I ran r2SCAN calculations in VASP 6.6.1 for 8 films that contain phosphorus. The table gives the resulting mean nearest-neighbour distance and surface energy for each of them.

```
crystal        crystal structure    film  mean nearest-neighbour distance (Å)  surface energy (J/m²)
CrP2(100)                   C2/m   3.5 Å                                2.273                  1.367
GaAlP2(11-20)               P3m1   7.7 Å                                2.317                  0.875
CaCuP(11-20)            P6_3/mmc   4.0 Å                                2.403                  1.148
SrPd2P2(100)              I4/mmm   4.2 Å                                2.435                  0.854
TaNbP2(010)                 Imm2   5.0 Å                                2.453                  2.878
Cd2P3I(001)                 C2/c  14.7 Å                                2.475                  0.768
In3SbAsP(100)               Imm2  10.9 Å                                2.627                  0.536
K2PbPCl(100)                Cmmm  13.1 Å                                2.996                  0.102
```

The largest mean nearest-neighbour distance in the table belongs to K2PbPCl(100) (2.996 Å), the smallest to CrP2(100) (2.273 Å). In most cases, the crystals whose surface energy is higher are those whose mean nearest-neighbour distance is smaller. Compare TaNbP2(010) with GaAlP2(11-20): with surface energy values of 2.878 J/m² and 0.875 J/m², the surface energy of TaNbP2(010) is higher. Its mean nearest-neighbour distance, however, is larger, at 2.453 Å against 2.317 Å.